## Computed elastic constant C12, elastic constant C44 and minimum optical phonon frequency for crystals that contain bismuth

The following table holds calculated elastic constant C12, elastic constant C44 and minimum optical phonon frequency for 9 crystals that contain bismuth. MACE 0.3.16 was used with MACE-MPA-0 for all of them.

| crystal | structure | C12 (GPa) | C44 (GPa) | min. optical phonon at Γ (cm⁻¹) |
|---|---|---|---|---|
| ScAl2BiO6 | P-3m1 | 124 | 121 | 84 |
| Zr5Bi3As | P6_3/mcm | 74 | 65 | 61 |
| NbSi2BiO8 | I-4m2 | 74 | 57 | 115 |
| NiSnBi2O6 | R3 | 114 | 50 | 84 |
| Hf3Bi2S3 | P-62m | 66 | 37 | 67 |
| Al2In3BiAs4 | R3m | 36 | 14 | 23 |
| LiHf2BiO6 | R3 | 76 | 11 | 61 |
| Bi2SeO2 | I4/mmm | 79 | 4 | 27 |
| SrCd2Bi2 | P-3m1 | 23 | 3 | 33 |

The minimum optical phonon frequency and the elastic constant C44 tend to rise together. There may be exceptions. Compare NiSnBi2O6 with Zr5Bi3As. NiSnBi2O6 has a minimum optical phonon frequency of 84 cm⁻¹, Zr5Bi3As one of 61 cm⁻¹. Still, NiSnBi2O6 has a lower elastic constant C44, with 50 GPa against 65 GPa. Compare SrCd2Bi2 with Al2In3BiAs4. The minimum optical phonon frequency is 33 cm⁻¹ for SrCd2Bi2 and 23 cm⁻¹ for Al2In3BiAs4. SrCd2Bi2 thus has the higher minimum optical phonon frequency. Its elastic constant C44 is nevertheless lower, with 3 GPa versus 14 GPa. This is another exception. Averaged over the 5 crystals that contain oxygen, the minimum optical phonon frequency is 74 cm⁻¹. Averaged over the others, it is 46 cm⁻¹.